### Bulk modulus and Young's modulus of crystals of space group Fm-3m that contain tungsten

Calculations with PBEsol, carried out in Quantum ESPRESSO, yielded the bulk modulus and Young's modulus of the 10 crystals of space group Fm-3m that contain tungsten shown in the table. The mean atomic mass listed in the table is obtained from the formula alone.

| crystal | bulk modulus (GPa) | Young's modulus (GPa) | mean atomic mass (u) |
|---|---|---|---|
| VW3 | 297.90 | 338.9 | 150.62 |
| KW3 | 175.27 | 157.6 | 147.65 |
| CrW3 | 310.07 | 374.6 | 150.88 |
| RbW3 | 169.76 | 134.5 | 159.25 |
| Ba2MgWO6 | 135.28 | 202.4 | 57.88 |
| Rb3W | 9.42 | 9.8 | 110.06 |
| Cr3W | 287.80 | 339.1 | 84.96 |
| NbW3 | 290.60 | 341.9 | 161.11 |
| ZnWPb2O6 | 154.59 | 130.8 | 75.96 |
| Ba2NiWO6 | 152.91 | 195.2 | 61.32 |

A higher bulk modulus is in general accompanied by a higher Young's modulus. One departure is seen for RbW3, whose bulk modulus of 169.76 GPa is higher than the 135.28 GPa of Ba2MgWO6, while its Young's modulus of 134.5 GPa is lower than the 202.4 GPa of Ba2MgWO6. Among the crystals listed, CrW3 has the highest Young's modulus, at 374.6 GPa, and Rb3W the lowest, at 9.8 GPa.

Some of these crystals exist only on paper, and calculations of this kind do not reveal whether all of them can be made.